For 8 crystals of three elements, the minimum direct gaps were calculated with M06-SX using VASP 6.6.1, and the results are collected in the table below. Note on method: the structures were relaxed with HSE06 ahead of, and independently of, the calculations reported here. Of the quantities tabulated, only the mean atomic mass is obtained from the formula rather than calculated.

```
crystal,structure,mean atomic mass (u),minimum direct gap (eV)
MgCN2,R-3m,16,6.123
Na2CO3,P6_3/mmc,18,5.312
ScVO4,I4_1/amd,27,4.877
VTlF8,Amm2,41,4.732
NaNbO3,P4mm,33,4.717
AgNbO3,P4mm,50,3.846
CsPbI3,Pnma,144,3.536
CdGeP2,I-42d,62,1.832
```

Taken as a whole, the table suggests that a smaller minimum direct gap usually accompanies a higher mean atomic mass. An exception is VTlF8 compared with NaNbO3: although the mean atomic mass of VTlF8 is higher (41 u against 33 u), its minimum direct gap is larger (4.732 eV against 4.717 eV). The minimum direct gap ranges from 1.832 eV for CdGeP2 up to 6.123 eV for MgCN2.